**Calculated minimum optical phonon frequency, volume per atom and transverse speed of sound for crystals that contain tellurium**

This table covers 12 crystals that contain tellurium. For each crystal it gives minimum optical phonon frequency, volume per atom and transverse speed of sound. The values come from PET-OMAD-S calculations run in UPET.

```
crystal     structure  min. optical phonon at Γ (cm⁻¹)  volume per atom (Å³)  transverse speed of sound (km/s)
Hg2TeS            R3m                               15                 29.88                             1.232
Bi3Sb2Te5        R-3m                               37                 31.07                             1.234
Cd2TeSe         P-4m2                               35                 31.10                             1.540
SnPb6Te6Se        R3m                               24                 32.35                             1.601
CdAg2GeTe4      I-42m                               34                 31.39                             1.605
InSbTe2          R-3m                               64                 30.54                             1.620
NbCu3Te4        P-43m                               50                 25.31                             1.660
MgCd3Te2S2        R3m                               25                 28.81                             1.718
Ga2TeS           R-3m                               79                 20.96                             1.753
PdTe2       CdI2 type                               71                 23.75                             1.823
Mg4Te2SeS         R3m                               30                 28.56                             1.990
Zn5TeSe3S        Imm2                               47                 22.77                             2.304
```

Sorting by volume per atom gives a rough picture of the transverse speed of sound. Crystals with a larger volume per atom mostly have a lower transverse speed of sound. Compare CdAg2GeTe4 with Hg2TeS. The volume per atom is 31.39 Å³ for CdAg2GeTe4 and 29.88 Å³ for Hg2TeS, so it is larger for CdAg2GeTe4. The transverse speed of sound is 1.605 km/s for CdAg2GeTe4 and 1.232 km/s for Hg2TeS, which is higher for CdAg2GeTe4. Of the crystals in the table, 4 contain selenium. Their mean transverse speed of sound is 1.859 km/s. For the rest the mean is 1.581 km/s. For Zn5TeSe3S, the transverse speed of sound is 2.304 km/s. No other crystal in the table reaches this value. At the other end, Hg2TeS has the lowest transverse speed of sound, 1.232 km/s.

Whether each crystal can be made is not determined by calculations of this kind. Some are known only on paper.